# Comparing films with (11-20) faces that contain nitrogen by mean nearest-neighbour distance, density of states near the Fermi level and work function

Each row of the table is one of 12 films with (11-20) faces that contain nitrogen, with its mean nearest-neighbour distance, density of states near the Fermi level and work function as obtained from PBE calculations in CP2K 2026.2.

| crystal | crystal structure | film | mean nearest-neighbour distance (Å) | DOS within 0.2 eV of the Fermi level (states/eV per atom) | work function (eV) |
|---|---|---|---|---|---|
| Ta2VN3(11-20) | – | 9 Å, V at the surface | 2.1183 | 0.27 | 4.00 |
| Nb2InN3(11-20) | – | 9 Å, In at the surface | 2.1491 | 0.31 | 3.83 |
| ScNb2N3(11-20) | – | 9 Å, Sc at the surface | 2.1555 | 0.41 | 2.73 |
| Ta2WN3(11-20) | – | 9 Å, W at the surface | 2.1434 | 0.48 | 4.73 |
| Ta10C3S5N2(11-20) | – | 8 Å, N at the surface | 2.2246 | 0.51 | 3.98 |
| WN(11-20) | WC type | 8.6 Å | 2.1306 | 0.52 | 4.49 |
| ZrNb2N3(11-20) | – | 9 Å, Zr at the surface | 2.1846 | 0.53 | 3.53 |
| Ta2MoN3(11-20) | – | 9 Å, Mo at the surface | 2.1512 | 0.54 | 4.47 |
| NbN(11-20) | WC type | 8.8 Å | 2.1687 | 0.56 | 4.05 |
| TaN(11-20) | WC type | 5.8 Å | 2.1074 | 0.57 | 4.43 |
| NbVN2(11-20) | P3m1 | 7.8 Å | 1.9177 | 0.57 | 3.94 |
| Nb2N(11-20) | P-31m | 5.2 Å | 2.0891 | 0.89 | 3.62 |

Looking at the work function column, Ta2WN3(11-20) comes out on top with 4.73 eV and ScNb2N3(11-20) at the bottom with 2.73 eV. For these crystals, the mean nearest-neighbour distance does not follow the work function in any clear way. If only the 6 crystals that contain niobium are considered, the mean work function is 3.62 eV. The remaining crystals give a mean of 4.35 eV.